Project table of films that contain barium with minimum direct gap, ionisation energy and electron affinity

The table below lists the minimum direct gap, ionisation energy and electron affinity of 12 films that contain barium, all calculated with PBEsol in VASP. Before these calculations, all structures had been relaxed with PBE.

<table>
<tr><th>crystal</th><th>crystal structure</th><th>film</th><th>minimum direct gap (eV)</th><th>ionisation energy (eV)</th><th>electron affinity (eV)</th></tr>
<tr><td>BaSrO2(11-20)</td><td>–</td><td>8 Å, Ba at the surface</td><td>1.9</td><td>3.0</td><td>1.177</td></tr>
<tr><td>BaSr2PbO4(11-20)</td><td>–</td><td>8 Å, Pb at the surface</td><td>2.9</td><td>4.0</td><td>1.400</td></tr>
<tr><td>BaLiBi(10-10)</td><td>P-62m</td><td>14.5 Å</td><td>0.4</td><td>2.7</td><td>2.221</td></tr>
<tr><td>BaAg2S2(11-20)</td><td>P-3m1</td><td>8.8 Å</td><td>1.0</td><td>4.1</td><td>3.127</td></tr>
<tr><td>BaSeS(010)</td><td>Cc</td><td>9.9 Å</td><td>1.2</td><td>4.4</td><td>3.187</td></tr>
<tr><td>BaCd2As2(10-11)</td><td>P-3m1</td><td>10.6 Å</td><td>0.5</td><td>3.8</td><td>3.252</td></tr>
<tr><td>BaCd2TeC(11-20)</td><td>P3m1</td><td>8.8 Å</td><td>0.7</td><td>3.9</td><td>3.264</td></tr>
<tr><td>BaPSe3(010)</td><td>P2_1/c</td><td>8.1 Å</td><td>0.2</td><td>4.4</td><td>4.217</td></tr>
<tr><td>BaAg2SnSe4(010)</td><td>I222</td><td>11.6 Å</td><td>1.0</td><td>5.4</td><td>4.301</td></tr>
<tr><td>BaZrS3(100)</td><td>Pnma</td><td>10.8 Å</td><td>1.0</td><td>5.8</td><td>4.819</td></tr>
<tr><td>BaSb2O6(11-20)</td><td>P-31m</td><td>10.8 Å</td><td>2.1</td><td>7.0</td><td>4.889</td></tr>
<tr><td>BaSn2PbO6(100)</td><td>I-42m</td><td>11.7 Å</td><td>1.0</td><td>5.8</td><td>5.015</td></tr>
</table>

Of all the entries, BaSb2O6(11-20) has the highest ionisation energy, at 7.0 eV, and BaLiBi(10-10) has the lowest, at 2.7 eV. On the whole, the electron affinity goes up as the ionisation energy goes up. Expect some exceptions. Take BaSr2PbO4(11-20) (ionisation energy 4.0 eV, electron affinity 1.400 eV) and BaCd2As2(10-11) (ionisation energy 3.8 eV, electron affinity 3.252 eV). The first has the higher ionisation energy, but its electron affinity is smaller, which goes against the trend.